Calculated band gap and lattice parameter a of crystals of space group P-3m1 that contain selenium

Each of the 19 crystals of space group P-3m1 that contain selenium in the table was calculated with LDA in GPAW, and the columns give the resulting band gap and lattice parameter a.

```
crystal   band gap (eV)   a (Å)
SnSeS             0.556  3.7117
ScAgSe2           0.248  3.8146
AlAuSe2           0.000  3.6960
MgPb2Se3          0.151  4.1124
HfPtSe4           0.000  3.6796
Y2Se3             0.931  4.4114
ZrSnSe4           0.000  3.7404
Ga2SeS            1.154  3.6398
BeSe              2.692  3.5935
NbSeS             0.000  3.3386
ReSeS             0.000  3.0923
ZrPtSe4           0.000  3.6889
Sc2Se3            0.837  3.7761
WMoSe4            0.733  3.2462
Al2SeS            1.060  3.6088
Mo2SeS3           0.495  3.1498
MoTeSe            0.314  3.3531
WSeS              0.673  3.1852
ZrHfSe4           0.000  3.6801
```

The lattice parameter a ranges from 3.0923 Å for ReSeS to 4.4114 Å for Y2Se3. In this table, lattice parameter a and band gap show no clear relation. Almost the same lattice parameter a (3.6398 Å for Ga2SeS, 3.6889 Å for ZrPtSe4) goes with a clearly different band gap (1.154 eV against 0.000 eV). The 3 crystals that contain molybdenum have a mean lattice parameter a of 3.2497 Å, the others a mean of 3.6731 Å.